Here are 6 crystals of space group I-4m2 that contain carbon. For each I give the band gap, elastic constant C44 and lattice parameter a as I calculated them at the PBEsol level with VASP.

| crystal | band gap (eV) | C44 (GPa) | a (Å) |
|---|---|---|---|
| TaSi2C3 | 0.00 | 79 | 3.1670 |
| Si2C | 0.00 | 89 | 3.2442 |
| Si2PbC3 | 1.04 | 141 | 3.2675 |
| WMoC | 0.00 | 161 | 4.2726 |
| Si2SnC3 | 1.04 | 172 | 3.2298 |
| Si2GeC3 | 1.32 | 223 | 3.1321 |

I get the highest elastic constant C44 for Si2GeC3 (223 GPa) and the lowest elastic constant C44 for TaSi2C3 (79 GPa). I see a general trend: a larger band gap usually comes with a higher elastic constant C44. I'd point out Si2PbC3 and WMoC as a counterexample. Si2PbC3 has a band gap of 1.04 eV and WMoC one of 0.00 eV, while their elastic constants C44 are 141 GPa and 161 GPa, so the elastic constant C44 of Si2PbC3 is lower. Going down the group, the elastic constant C44 falls at every step: Si2GeC3 223 GPa, Si2SnC3 172 GPa, Si2PbC3 141 GPa.